The values in the table come from SCAN calculations in VASP and give the density of states near the Fermi level and lattice parameter a of 7 crystals with the antifluorite structure.

```
crystal  DOS within 0.2 eV of the Fermi level (states/eV per atom)  a (Å)
In2Bi                                                          0.7  7.419
Mg2Sn                                                          0.1  6.759
In2Pt                                                          0.4  6.343
Ta2Co                                                          0.8  5.870
Al2Pt                                                          0.4  5.863
Cu2Pt                                                          0.4  5.688
Al2Co                                                          0.6  5.580
```

In2Bi has the largest lattice parameter a in the table, 7.419 Å, and Al2Co has the smallest, 5.580 Å. We find no clear connection between the density of states near the Fermi level and the lattice parameter a of these crystals.